For 15 crystals that contain phosphorus, the table reports the density, mean nearest-neighbour distance and minimum direct gap as calculated with LDA in Quantum ESPRESSO 7.5.

<table>
<tr><th>crystal</th><th>structure</th><th>density (g/cm³)</th><th>mean nearest-neighbour distance (Å)</th><th>minimum direct gap (eV)</th></tr>
<tr><td>GaP</td><td>R-3m</td><td>4.3</td><td>2.2683</td><td>1.14</td></tr>
<tr><td>Al3SbP2</td><td>P3m1</td><td>3.2</td><td>2.3952</td><td>0.77</td></tr>
<tr><td>CaCd2P2</td><td>P-3m1</td><td>5.2</td><td>2.6412</td><td>0.88</td></tr>
<tr><td>Ca4P2O</td><td>I4/mmm</td><td>2.8</td><td>2.4723</td><td>1.27</td></tr>
<tr><td>GaBSbP</td><td>P3m1</td><td>5.2</td><td>2.1313</td><td>0.88</td></tr>
<tr><td>Li3P</td><td>P6_3/mmc</td><td>1.6</td><td>2.4166</td><td>1.99</td></tr>
<tr><td>Al6As5P</td><td>P3m1</td><td>3.6</td><td>2.4161</td><td>1.96</td></tr>
<tr><td>InP</td><td>P4_2/mnm</td><td>4.7</td><td>2.5017</td><td>0.71</td></tr>
<tr><td>Ga4InP5</td><td>R3m</td><td>4.4</td><td>2.3464</td><td>1.09</td></tr>
<tr><td>B3AsPN</td><td>P3m1</td><td>4.1</td><td>1.7885</td><td>0.39</td></tr>
<tr><td>Al3In2As3P2</td><td>R3m</td><td>4.3</td><td>2.4390</td><td>0.83</td></tr>
<tr><td>B2SbP</td><td>P-4m2</td><td>5.1</td><td>2.0510</td><td>0.72</td></tr>
<tr><td>B6P</td><td>R-3m</td><td>2.7</td><td>1.7510</td><td>2.46</td></tr>
<tr><td>AlGa3P4</td><td>P3m1</td><td>3.8</td><td>2.3363</td><td>1.42</td></tr>
<tr><td>Al2AsP</td><td>P-4m2</td><td>3.1</td><td>2.3823</td><td>1.31</td></tr>
</table>

The mean nearest-neighbour distance and the minimum direct gap show no clear relation in this table. The mean nearest-neighbour distance ranges from 1.7510 Å for B6P to 2.6412 Å for CaCd2P2. Al3SbP2 and Al6As5P have nearly the same mean nearest-neighbour distance (2.3952 Å and 2.4161 Å) but clearly different minimum direct gaps (0.77 eV and 1.96 eV).